Density of states near the Fermi level, defect formation energy and outward shift of the neighbours for a set of point defects in crystals that contain selenium

The table lists the density of states near the Fermi level, defect formation energy and outward shift of the neighbours of 13 point defects in crystals that contain selenium, calculated with rev-vdW-DF2 in VASP.

| crystal | crystal structure | defect | DOS within 0.4 eV of the Fermi level (states/eV per atom) | defect formation energy (eV) | mean outward shift of neighbours (Å) |
|---|---|---|---|---|---|
| TaW2MoSe8 | Pmm2 | Se vacancy (site 3 of 4), cell of 23 atoms | 0.188 | 2.63 | -0.131 |
| TaMoSe4 | P-6m2 | Se vacancy (next to 3 Ta), cell of 23 atoms | 0.230 | 2.62 | 0.200 |
| TaMo3Se4S4 | P3m1 | Se vacancy (site 1 of 4), cell of 35 atoms | 0.242 | 2.82 | -0.013 |
| TaMoTeSe3 | P3m1 | Mo-on-Te antisite, cell of 24 atoms | 0.251 | 2.31 | -0.132 |
| Pt3Se4S2 | P3m1 | S vacancy (site 1 of 2), cell of 35 atoms | 0.272 | 1.87 | 0.065 |
| NbW2MoSe8 | Pmm2 | Se vacancy (next to 2 Mo and 1 W), cell of 23 atoms | 0.353 | 3.22 | -0.036 |
| PtSeS | P3m1 | Pt vacancy (next to 6 S), cell of 35 atoms | 0.354 | 3.48 | 0.139 |
| Nb2W2Te3Se5 | P3m1 | Te-on-Nb antisite (next to 3 Se and 3 Te), cell of 36 atoms | 0.362 | 3.42 | 0.281 |
| VMoTe3Se | P3m1 | V vacancy, cell of 23 atoms | 0.390 | 1.86 | 0.016 |
| TaMoSeS3 | P3m1 | Se-on-Mo antisite, cell of 24 atoms | 0.488 | 5.43 | 0.110 |
| HfTiSe4 | P-3m1 | Hf vacancy, cell of 23 atoms | 0.516 | 6.58 | -0.026 |
| NbMoTe2Se2 | P-6m2 | Mo-on-Te antisite, cell of 24 atoms | 0.569 | 3.48 | -0.185 |
| HfTaSe4 | P-3m1 | Hf vacancy, cell of 23 atoms | 0.607 | 6.25 | -0.030 |

Among these crystals, the outward shift of the neighbours is largest for the Te-on-Nb antisite in Nb2W2Te3Se5 and smallest for the Mo-on-Te antisite in NbMoTe2Se2, at 0.281 Å and -0.185 Å respectively. In this table, the density of states near the Fermi level and the outward shift of the neighbours show no clear relation to each other.

The energies assume neutral defects and take the pure elements as the source and sink of the exchanged atoms.